## Data for crystals that contain indium: calculated minimum direct gaps

This table collects calculated minimum direct gaps for 19 crystals that contain indium. The method throughout is HSE06, and the program is PySCF 2.15.1. The crystal structures were relaxed beforehand with r2SCAN, a different method from the one used for the values here. The mean atomic mass needs no calculation of this kind, since it is fixed by the formula of each crystal.

| crystal | structure | minimum direct gap (eV) | mean atomic mass (u) |
|---|---|---|---|
| AlInCu2O4 | P2/m | 2.218 | 41.6 |
| InAlN2 | P-6m2 | 2.389 | 42.5 |
| ScIn3N4 | P3m1 | 1.384 | 55.7 |
| InB3As4 | P-43m | 0.651 | 55.9 |
| Al3InAs4 | P-43m | 2.115 | 61.9 |
| InN | wurtzite | 0.506 | 64.4 |
| Ga2In2AsP3 | Pm | 0.907 | 67.1 |
| InAgS2 | P-4m2 | 0.926 | 71.7 |
| InCdPS | R3m | 1.375 | 72.6 |
| InP | wurtzite | 1.276 | 72.9 |
| AlInAs2 | P3m1 | 1.185 | 72.9 |
| Al2InSbAs2 | Imm2 | 1.081 | 73.4 |
| AlInSbP | R3m | 0.690 | 73.6 |
| In2AsP | P-4m2 | 0.634 | 83.9 |
| AlInSbAs | Pmm2 | 0.730 | 84.6 |
| In4As3P | P-43m | 0.435 | 89.4 |
| In4SbAsP2 | Pmm2 | 0.300 | 89.7 |
| InAs | zinc blende | 0.156 | 94.9 |
| InSe | I4/mcm | 0.305 | 96.9 |

Broadly, the mean atomic mass moves against the minimum direct gap: a larger minimum direct gap mostly goes with a lower mean atomic mass. One exception is InP. Its minimum direct gap is larger than that of InB3As4 (1.276 eV against 0.651 eV), yet its mean atomic mass is higher (72.9 u against 55.9 u).